We calculated the band gap, density and volume per atom of 8 crystals of three elements with LDA, running the calculations in CP2K 2026.2. The table gathers the results. It is common for LDA to give slightly smaller volumes than measured. The densities are then slightly too high.

```
crystal   structure  band gap (eV)  density (g/cm³)  volume per atom (Å³)
Ga5InN6        P3m1          0.873            6.387                11.862
GaCuO2         R-3m          0.915            6.395                10.728
Ni3Si2Ge         Pm          0.000            7.367                11.454
Ga5BiSb4         Cm          0.000            6.110                28.392
La2Mn2I       P-6m2          0.000            7.158                23.875
NiP2O6        P-31m          1.032            4.898                 8.161
LaH2F        P6/mmm          1.702            3.975                16.702
ScBO3          R-3c          4.271            3.567                 9.662
```

Scanning the density column, you will find the largest value for Ni3Si2Ge, at 7.367 g/cm³, and the smallest for ScBO3, at 3.567 g/cm³. A crystal with a larger band gap will, more often than not, have a lower density.

Not every pair follows this rule. GaCuO2 has a larger band gap than Ga5BiSb4 (0.915 eV against 0.000 eV), yet its density is higher: 6.395 g/cm³ against 6.110 g/cm³. A mean density of 4.953 g/cm³ for the 3 crystals that contain oxygen stands against 6.199 g/cm³ for all the others.